Listed here are 12 films that contain oxygen with their ionisation energy, electron affinity and band gap. I obtained every value from LDA calculations run in GPAW 26.7.0. Before these calculations, I relaxed all structures with r2SCAN.

```
crystal           crystal structure    film  ionisation energy (eV)  electron affinity (eV)  band gap (eV)
CsClO4(001)                   F-43m  12.1 Å                   7.275                    1.85           5.43
AlPO4(110)                   C222_1  10.2 Å                   8.342                    3.18           5.16
SiO2(0001)                   P3_221  12.7 Å                   8.372                    4.42           3.95
LaLuO3(11-20)                  P3m1   7.5 Å                   4.489                    1.71           2.78
BSbO4(100)                      I-4   9.6 Å                   6.814                    4.33           2.48
Bi2O3(010)                   P2_1/c   8.1 Å                   5.051                    2.61           2.44
ScAl2GaO6(10-10)              P-3m1  10.9 Å                   6.348                    3.94           2.41
TiO2(010)                      Pbca  13.8 Å                   8.046                    5.80           2.24
Ga2O3(100)                     C2/m  17.9 Å                   7.317                    5.17           2.15
BaO(001)                  rock salt   8.2 Å                   3.441                    1.32           2.12
ZrSO(100)                    P4/nmm   7.2 Å                   6.190                    4.41           1.78
BaSrO2(11-20)                 P-6m2   9.1 Å                   2.460                    1.44           1.02
```

The electron affinity ranges from 1.32 eV for BaO(001) to 5.80 eV for TiO2(010). Where the ionisation energy is higher, the electron affinity tends to be larger too. CsClO4(001) goes against this. Its ionisation energy is higher than that of ZrSO(100) (7.275 eV against 6.190 eV), yet its electron affinity is smaller (1.85 eV against 4.41 eV).